**A table of crystals that contain silicon with their transverse speed of sound and minimum optical phonon frequency**

The values in the table were not taken from experiment but calculated with PBE in VASP 6.6.1: they gave the transverse speed of sound and minimum optical phonon frequency of 13 crystals that contain silicon.

```
crystal      structure  transverse speed of sound (km/s)  min. optical phonon at Γ (cm⁻¹)
TaNbSi            P3m1                               2.0                            132.4
SnSiO4              Cc                               2.1                             79.1
PtRuSiGe          P2_1                               2.2                             62.4
SnSiO4          C222_1                               2.3                             55.1
CoPtSi    half-Heusler                               2.6                            222.7
ZrTaSi2           R-3m                               2.8                            136.5
YbScSi2           Amm2                               3.0                            130.5
Ru2SiAs        Heusler                               3.2                            155.0
NbNiSi    half-Heusler                               3.3                            250.6
ZnSiO3            C2/m                               3.6                            104.6
SiO2          P4_12_12                               4.4                             39.0
MoSi3C4           P3m1                               5.8                            115.2
Si7SnC8             Pm                               6.5                            121.2
```

- In this set, the minimum optical phonon frequency ranged from 39.0 cm⁻¹ for SiO2 to 250.6 cm⁻¹ for NbNiSi.
- Sorting the crystals by minimum optical phonon frequency left their transverse speed of sound values in no recognisable order.
- The 4 crystals that contain oxygen had a mean minimum optical phonon frequency of 69.5 cm⁻¹, against 147.4 cm⁻¹ for the rest.